## Crystals that contain tin: Young's modulus, longitudinal speed of sound and mean nearest-neighbour distance

This table contains the Young's modulus, longitudinal speed of sound and mean nearest-neighbour distance of 12 crystals that contain tin. All values were obtained from calculations with PET-OMat-S in UPET.

| crystal | structure | Young's modulus (GPa) | longitudinal speed of sound (km/s) | mean nearest-neighbour distance (Å) |
|---|---|---|---|---|
| Si4SnC5 | R3m | 354.96 | 9.599 | 1.9102 |
| Si5SnC6 | R3 | 372.94 | 9.982 | 1.9155 |
| SiSnC2 | I-42d | 292.64 | 7.739 | 1.9806 |
| MgSn3O4 | Amm2 | 66.97 | 4.149 | 2.1143 |
| Si5Ge4Sn3 | P31m | 94.83 | 5.048 | 2.4926 |
| SiSn | wurtzite | 85.41 | 4.769 | 2.6265 |
| CoNiAu2Sn4 | P2/m | 98.39 | 3.736 | 2.6416 |
| Sn4TeSe2S5 | Cm | 53.29 | 3.639 | 2.6564 |
| Ni2Cu3AgSn2 | Pmm2 | 85.42 | 4.126 | 2.6730 |
| FeRu2Sn3 | Imma | 161.62 | 4.902 | 2.6763 |
| Ba4Sn3PbS8 | P1 | 28.28 | 2.875 | 2.7779 |
| Au5Pd3Sn8 | P-3m1 | 45.29 | 3.086 | 2.7977 |

Of the crystals in the table, Si5SnC6 has the highest Young's modulus (372.94 GPa) and Ba4Sn3PbS8 the lowest (28.28 GPa). Crystals with a higher longitudinal speed of sound tend to have a higher Young's modulus as well, although the relation is not strict. Compared with CoNiAu2Sn4, SiSn has the higher longitudinal speed of sound (4.769 km/s against 3.736 km/s) and nevertheless the lower Young's modulus (85.41 GPa against 98.39 GPa), contrary to the tendency. Averaged over the 3 crystals that contain carbon, the Young's modulus is 340.18 GPa. For the others, the mean is 79.94 GPa.

The present calculations say nothing about whether each crystal can be synthesised, and certain of them exist only on paper.